For 7 films that contain magnesium, the band gap and ionisation energy were computed with r2SCAN+rVV10 in VASP 6.6.1, and the results appear in the table. The structures used here had first been relaxed with PBE.

| crystal | crystal structure | film | band gap (eV) | ionisation energy (eV) |
|---|---|---|---|---|
| MgZrN2(11-20) | R-3m | 9.7 Å | 1.70 | 4.09 |
| MgZnTe2(11-20) | P3m1 | 6.7 Å | 2.67 | 5.89 |
| KMgSb(100) | P4/nmm | 19.4 Å | 1.43 | 3.83 |
| Mg2Sn(111) | antifluorite | 11.8 Å | 0.44 | 3.51 |
| Sr2MgB2O6(100) | C2/m | 4.0 Å | 3.09 | 4.29 |
| MgS(10-10) | P6_3mc | 3.5 Å | 1.50 | 4.90 |
| MgTi2O5(001) | Cmcm | 15.2 Å | 2.61 | 6.44 |

Where the band gap was larger, the ionisation energy was usually higher too. One exception was Sr2MgB2O6(100) compared with MgTi2O5(001). Its band gap was larger, at 3.09 eV versus 2.61 eV, but its ionisation energy, at 4.29 eV, was lower than the 6.44 eV of MgTi2O5(001). The band gap ranged from 0.44 eV for Mg2Sn(111) to 3.09 eV for Sr2MgB2O6(100).